In this section we turn to 9 crystals of space group P2 that contain oxygen, whose volume per atom and density were calculated with SevenNet-0 using SevenNet 0.13.0 and are set out in the table below. Of the quantities in the table, only the mean atomic mass is not a calculated result, being given by the formula of each crystal.

| crystal | mean atomic mass (u) | volume per atom (Å³) | density (g/cm³) |
|---|---|---|---|
| CdW2SnO8 | 61 | 14.042 | 7.162 |
| ZnCdW2O8 | 56 | 12.432 | 7.496 |
| LuScNb2O8 | 44 | 12.419 | 5.947 |
| HfSiGeSnO8 | 44 | 10.492 | 6.936 |
| ZrHfSiO6 | 44 | 21.218 | 3.424 |
| WSiGeO6 | 42 | 18.380 | 3.820 |
| YScNb2O8 | 37 | 12.673 | 4.888 |
| Zr2HfSi3O12 | 35 | 16.468 | 3.570 |
| HfSi3O8 | 33 | 8.941 | 6.048 |

The largest volume per atom in the table belongs to ZrHfSiO6 and the smallest to HfSi3O8, the two values being 21.218 Å³ and 8.941 Å³. The volume per atom broadly moves against the density, so that crystals whose density is higher tend to have a volume per atom that is smaller. Compare CdW2SnO8 and LuScNb2O8. Although the density of CdW2SnO8 is higher (7.162 g/cm³ against 5.947 g/cm³), its volume per atom (14.042 Å³) is larger than the 12.419 Å³ of LuScNb2O8. Although CdW2SnO8 has the larger volume per atom, it is the denser of the two, because its atoms are heavier on average: the mean atomic mass is 61 u for CdW2SnO8 against 44 u for LuScNb2O8. Since density is the mean atomic mass divided by the volume per atom, this difference in mass accounts for the result entirely.